# The surface energy and mean nearest-neighbour distance of films that contain mercury

The table lists the surface energy and mean nearest-neighbour distance of 19 films that contain mercury. The values were calculated with Stillinger-Weber in LAMMPS 22 Jul 2025.

| crystal | crystal structure | film | surface energy (J/m²) | mean nearest-neighbour distance (Å) |
|---|---|---|---|---|
| Cd5HgS6(010) | Cm | 6.3 Å | 0.918 | 2.527 |
| ZnHgS2(11-20) | P3m1 | 8.0 Å | 0.869 | 2.389 |
| Cd4HgS5(100) | I-4m2 | 8.4 Å | 0.867 | 2.527 |
| Cd2HgS3(11-20) | P3m1 | 8.3 Å | 0.833 | 2.528 |
| Cd3Hg2SeS4(100) | I-4m2 | 8.3 Å | 0.780 | 2.540 |
| Cd2HgSeS2(11-20) | P3m1 | 8.4 Å | 0.779 | 2.542 |
| Cd3Hg2Se2S3(11-20) | R3m | 8.6 Å | 0.748 | 2.548 |
| Zn5HgTe6(010) | Cm | 13.0 Å | 0.704 | 2.654 |
| Zn3CdHg2Se6(010) | Cm | 19.0 Å | 0.687 | 2.496 |
| HgS(110) | zinc blende | 6.2 Å | 0.662 | 2.537 |
| ZnHgTeSe(11-20) | P3m1 | 6.5 Å | 0.627 | 2.551 |
| ZnHgSe2(100) | Pna2_1 | 14.3 Å | 0.623 | 2.503 |
| CdHg2Se3(11-20) | P3m1 | 8.7 Å | 0.614 | 2.626 |
| Hg3SeS2(010) | Cm | 19.0 Å | 0.596 | 2.552 |
| ZnCd2Hg3Te3S3(010) | Cm | 6.5 Å | 0.595 | 2.532 |
| HgZnTe2(110) | I-42d | 8.9 Å | 0.560 | 2.684 |
| ZnCdHg4Se6(010) | Cm | 6.4 Å | 0.542 | 2.558 |
| HgTe(110) | zinc blende | 7.0 Å | 0.422 | 2.797 |
| CdHg2Te3(010) | Imm2 | 13.8 Å | 0.421 | 2.798 |

The table shows a tendency. The higher the surface energy, the smaller the mean nearest-neighbour distance, in most cases. Zn5HgTe6(010) and ZnCd2Hg3Te3S3(010) are an exception. Zn5HgTe6(010) has the higher surface energy (0.704 J/m² against 0.595 J/m²). Yet its mean nearest-neighbour distance is larger, at 2.654 Å against 2.532 Å.